Values of band gaps are given for 7 crystals of space group Cm that contain carbon. They were obtained from rev-vdW-DF2 calculations run in CP2K 2026.2. The atomic positions and cell shapes come from an earlier relaxation with r2SCAN. Unlike the other columns, the mean atomic mass requires no calculation beyond the formula.

| crystal | band gap (eV) | mean atomic mass (u) |
|---|---|---|
| WMo2C3 | 0.0 | 68.6 |
| HfTa6NbC4 | 0.0 | 117.1 |
| Si4GeC5 | 1.5 | 24.5 |
| GeSnC2 | 2.1 | 53.8 |
| Si4PbC5 | 0.9 | 38.0 |
| Si4SnC5 | 1.1 | 29.1 |
| Si5C3 | 0.0 | 22.1 |

Down the group, the band gap decreases at each step: Si4GeC5 1.5 eV, Si4SnC5 1.1 eV, Si4PbC5 0.9 eV. No clear relation between band gap and mean atomic mass appears in this table.